**Progress table: band gap, ionisation energy and electron affinity of films that contain oxygen**

Below are the band gap, ionisation energy and electron affinity for 8 films that contain oxygen. I obtained every value from PBE calculations run in CP2K.

```
crystal        crystal structure                    film  band gap (eV)  ionisation energy (eV)  electron affinity (eV)
ZrHfO4(010)                 Pmmn                   5.4 Å            2.6                   4.929                    2.32
TiNiO3(10-11)                R-3                   8.4 Å            0.6                   5.857                    5.27
Si2GeO6(001)                   –  8 Å, Ge at the surface            0.9                   6.140                    5.20
TaVO5(010)                P2_1/m                   5.6 Å            2.0                   6.996                    5.01
ZrGeO4(010)                 Cmmm                  10.1 Å            0.5                   7.032                    6.49
In2Ge2O7(110)               C2/m                  16.0 Å            1.4                   7.345                    5.96
HfSnO4(100)                 Cmmm                  13.7 Å            1.3                   7.682                    6.38
GeO2(100)                 rutile                   8.9 Å            1.7                   8.281                    6.55
```

GeO2(100) comes out with the highest ionisation energy in the table, 8.281 eV, while the lowest ionisation energy, 4.929 eV, belongs to ZrHfO4(010). As far as I can see, the electron affinity tends to follow the ionisation energy: where the ionisation energy is higher, the electron affinity is usually larger too. The trend does not hold for TaVO5(010) and TiNiO3(10-11). Although the ionisation energy of TaVO5(010) is higher (6.996 eV compared with 5.857 eV), its electron affinity of 5.01 eV is smaller than the 5.27 eV of TiNiO3(10-11).